**A table of films with (0001) faces that contain sulfur with their electron affinity, ionisation energy and band gap**

The values in the table were not taken from experiment but calculated with HSE06@PBE in GPAW 26.7.0: they gave the electron affinity, ionisation energy and band gap of 6 films with (0001) faces that contain sulfur. Before these calculations, the crystal structures had been relaxed with PBEsol.

```
crystal         crystal structure                    film  electron affinity (eV)  ionisation energy (eV)  band gap (eV)
In2S3(0001)                  R-3c                   5.9 Å                     4.2                     6.5            2.3
Lu2S3(0001)                  R-3c                  12.0 Å                     4.6                     7.9            3.3
Si2SO3(0001)                    –   7 Å, S at the surface                     3.8                     8.0            4.2
Si7S2O12(0001)                  –  13 Å, S at the surface                     3.7                     8.0            4.3
Si5S2O8(0001)                   –   9 Å, S at the surface                     3.7                     8.0            4.2
C5S2O8(0001)                    –   8 Å, S at the surface                     3.0                     6.9            3.9
```

Crystals with a higher ionisation energy mostly had a larger band gap as well, though the tendency was not strict. One exception was Lu2S3(0001). Its ionisation energy of 7.9 eV was higher than the 6.9 eV of C5S2O8(0001), but its band gap of 3.3 eV was smaller than the 3.9 eV of C5S2O8(0001). At one end of the range stood Si7S2O12(0001), with a band gap of 4.3 eV, the largest band gap in the table. At the other end stood In2S3(0001), with 2.3 eV.